**Bulk modulus and volume per atom in a set of crystals that contain molybdenum**

Listed here are 10 crystals that contain molybdenum together with their bulk modulus and volume per atom, each value having been calculated at the PET-MAD-S 1.6 level in UPET 0.3.1.

| crystal | bulk modulus (GPa) | volume per atom (Å³) |
|---|---|---|
| VW2MoSi8 (P2/m) | 194.13 | 13.1 |
| ZrTa2Mo3C6 (P2/m) | 268.27 | 11.0 |
| MoO3 (ReO3 type) | 211.06 | 13.6 |
| BaMo3Te3 (P6_3/m) | 43.71 | 26.6 |
| W2MoS3O6 (Cmmm) | 124.63 | 18.1 |
| WMo2N3 (P6_3/mmc) | 308.75 | 10.0 |
| AlMo3 (P4/mmm) | 194.50 | 15.3 |
| NbWMo2 (Heusler) | 181.74 | 16.3 |
| Nb2W3Mo (P3m1) | 184.58 | 16.6 |
| AlMo6Ge (Pm-3) | 188.41 | 15.1 |

As a rule, those crystals whose volume per atom is larger have a bulk modulus that is lower. Not every pair follows the trend. MoO3, whose volume per atom is larger than that of VW2MoSi8 (13.6 Å³ versus 13.1 Å³), has a bulk modulus of 211.06 GPa, which is higher than the 194.13 GPa found for VW2MoSi8. The extremes of the bulk modulus in this set are WMo2N3, at 308.75 GPa, and BaMo3Te3, at 43.71 GPa, the former being the highest and the latter the lowest.